Calculated density of states near the Fermi level and work function of films that contain calcium

For 6 films that contain calcium, we calculated the density of states near the Fermi level and work function with MS2, using GPAW 26.7.0. The results are collected in the table below. All structures used here were relaxed beforehand with PBEsol.

| crystal | crystal structure | film | DOS within 0.2 eV of the Fermi level (states/eV per atom) | work function (eV) |
|---|---|---|---|---|
| Ba3SrCa(100) | – | 11 Å, Ca at the surface | 1.148 | 2.6 |
| CaNiGeH(100) | P4/nmm | 7.9 Å | 0.204 | 3.3 |
| Ba2Ca3Al5Si5(11-20) | – | 10 Å, Ba at the surface | 0.445 | 3.3 |
| Sr2Ca3Al5Si5(11-20) | – | 10 Å, Sr at the surface | 0.418 | 3.8 |
| CaAlSi(11-20) | – | 10 Å, Ca at the surface | 0.407 | 4.3 |
| Ca3Al5Cd2Si5(11-20) | – | 10 Å, Cd at the surface | 0.469 | 4.8 |

Of all entries, Ba3SrCa(100) shows the highest density of states near the Fermi level and CaNiGeH(100) the lowest, at 1.148 states/eV per atom and 0.204 states/eV per atom respectively. The work function does not follow the density of states near the Fermi level in any evident way here.